### Densities of states at the Fermi level of crystals of two elements

We calculated the densities of states at the Fermi level of 8 crystals of two elements with r2SCAN, using the unnamed plane-wave code. The results are given in the table. Structural relaxation had been done with PBEsol before these calculations. Unlike the other columns, the mean atomic mass comes from the formula, not from the calculations.

```
crystal           mean atomic mass (u)  DOS at the Fermi level (states/eV per atom)
CoB (Pnma)                        34.9                                         0.09
Si9Pb (C2)                        46.0                                         0.30
PtO2 (rutile)                     75.7                                         0.29
Ga9Pb (C2)                        83.5                                         0.28
Ge9Pb (C2)                        86.1                                         0.32
Ge7Pb (P3m1)                      89.5                                         0.12
MnTe (rock salt)                  91.3                                         0.37
GeSn (C2/m)                       95.7                                         0.44
```

Crystals with a higher mean atomic mass mostly have a higher density of states at the Fermi level as well. The tendency does not hold for Ge7Pb and Si9Pb. Although the mean atomic mass of Ge7Pb is higher (89.5 u against 46.0 u), its density of states at the Fermi level is lower (0.12 states/eV per atom against 0.30 states/eV per atom). The density of states at the Fermi level is highest for GeSn and lowest for CoB.